**Density and mean nearest-neighbour distance in a set of crystals of three elements**

Here we have calculated the density and mean nearest-neighbour distance for 12 crystals of three elements, using PBE as the method and SIESTA as the program, and collected the results in a table. The mean atomic mass in the table is not a result of the calculations. It follows directly from the chemical formula.

```
crystal   structure  mean atomic mass (u)  density (g/cm³)  mean nearest-neighbour distance (Å)
WSnS4          Cmmm                  71.8            5.394                                2.434
Nb4C3N         Pmm2                  52.7            7.607                                2.259
AlGaF6          R-3                  26.3            3.783                                1.852
TiCrC2         R-3m                  31.0            5.575                                2.080
Na3TaS4       I-43m                  47.3            3.359                                2.541
KCu4S3       P4/mmm                  48.7            4.563                                2.474
ZrTi6N7        R-3m                  34.0            5.655                                2.143
CdZnS2          R3m                  60.5            4.303                                2.425
ZrAl8Co4     I4/mmm                  41.8            4.982                                2.534
LuRu3B2      P6/mmm                  83.3           10.575                                2.327
Mg2CdN2       P-3m1                  37.8            4.744                                2.212
AlGaO3          R3c                  28.9            5.086                                1.906
```

There is a clear trend between the mean atomic mass and the mean nearest-neighbour distance. On the whole, the crystals with a higher mean atomic mass also show a larger mean nearest-neighbour distance. The comparison of LuRu3B2 with Na3TaS4 goes against the trend. Although LuRu3B2 has the higher mean atomic mass of the two, 83.3 u rather than 47.3 u, its mean nearest-neighbour distance is smaller: 2.327 Å against 2.541 Å.